## Calculated maximum atomic spin moments for crystals that contain potassium

I ran r2SCAN calculations in VASP 6.6.1 for 10 crystals that contain potassium and collected their maximum atomic spin moments in the table below. All structures used here had already been relaxed with PBE+U. Unlike the calculated columns, the mean atomic mass needs nothing beyond the formula.

```
crystal,max. spin moment of an atom (μB),mean atomic mass (u)
KLiCoF4 (P6_3),2.70,25.9
KMnAsO4 (Pna2_1),4.52,33.3
KCoSiO4 (Cc),3.01,27.2
K2V2NiO7 (P2),1.67,29.2
KV2BiO6 (P4mm),1.00,44.6
KMnF5 (Cmce),2.79,27.0
KVTl2F6 (P-1),1.85,61.3
K3Co2F7 (Fmmm),2.73,30.7
K3Na3NiO4 (P6_3mc),1.60,28.1
KNaCo2F6 (Cmcm),2.73,29.4
```

I see no clear relation between mean atomic mass and maximum atomic spin moment in this table. Mean maximum atomic spin moment: 1.51 μB for the 3 crystals that contain vanadium, 2.87 μB for the others. I find the largest maximum atomic spin moment for KMnAsO4, 4.52 μB, and the smallest maximum atomic spin moment for KV2BiO6, 1.00 μB.